### Table of densities of states near the Fermi level for crystals that contain platinum

With LAK in VASP, the densities of states near the Fermi level were calculated for 19 crystals that contain platinum, and the table collects the results. The crystal structures had been relaxed beforehand with PBE. The column of mean atomic mass is derived from the formula rather than calculated.

```
crystal       structure  DOS within 0.2 eV of the Fermi level (states/eV per atom)  mean atomic mass (u)
SrPt2       cubic Laves                                                      0.610                159.26
InAuPtSn          F-43m                                                      0.457                156.40
CoPt               R-3m                                                      0.705                127.01
Pt2SiGe            Pmma                                                      0.161                122.72
PdPtIr2Si4           Pm                                                      0.132                 99.78
Fe5Pd3Pt2          R-3m                                                      0.818                 98.86
Pt2Si3         P6_3/mmc                                                      0.253                 94.88
NiPt3Si4             Pm                                                      0.254                 94.53
FePtP             P-62m                                                      0.320                 93.97
Cu6AgPt           P-6m2                                                      0.275                 85.53
Cu6PtRh           P-6m2                                                      0.496                 84.91
Mn3Fe5Pt2          R-3m                                                      0.608                 83.42
Al3Cu3Pt2         P-6m2                                                      0.437                 82.72
Al2CuPt              Cm                                                      0.239                 78.15
MnFeNi5Pt          Pmmm                                                      0.355                 74.92
CoPtRuSi6          Imm2                                                      0.359                 58.18
Al6Co2Pt         P4/mmm                                                      0.441                 52.76
Al6NiPt           P-6m2                                                      0.411                 51.96
Na4PtO4            I4/m                                                      1.010                 39.00
```

No clear relation between mean atomic mass and density of states near the Fermi level emerges from the table.